The following table gives transverse speed of sound and Poisson's ratio for 17 crystals of space group C2. Each value is a calculated one. The method is MACE-MPA-0, and the program is MACE.

```
crystal       transverse speed of sound (km/s)  Poisson's ratio
SiC3O8                                    5.32           0.1146
Li4ZrTiO6                                 4.37           0.2397
HfTi4RuC2N4                               4.32           0.2410
SiGe7Sn2C10                               4.13           0.2677
ScInSi2O7                                 3.99           0.3115
TiWSi2Ge2                                 3.76           0.2276
Mg3ZnGe4O12                               3.68           0.2750
NaGaSiGeO6                                3.58           0.2750
CdSi2SnO7                                 3.52           0.3183
ZrHf2Si2GeN8                              3.15           0.3176
Al3As2PO12                                3.12           0.1135
WSnO5                                     2.99           0.2687
LaLuTa2O8                                 2.66           0.3149
NiCu4Sn                                   2.11           0.3577
Li3Cu5O4                                  1.87           0.4125
In4B2Sb3As3                               1.82           0.3400
Cd2Ge2Sb3P                                1.54           0.3556
```

The Poisson's ratio and the transverse speed of sound tend to move in opposite directions. A higher Poisson's ratio usually goes with a lower transverse speed of sound. ScInSi2O7 and Al3As2PO12 go against this trend. ScInSi2O7 has the higher Poisson's ratio of the two, 0.3115 against 0.1135. Yet its transverse speed of sound is higher: 3.99 km/s against 3.12 km/s. Not all of these crystals may be possible to make. The calculations do not settle this, and some exist only on paper.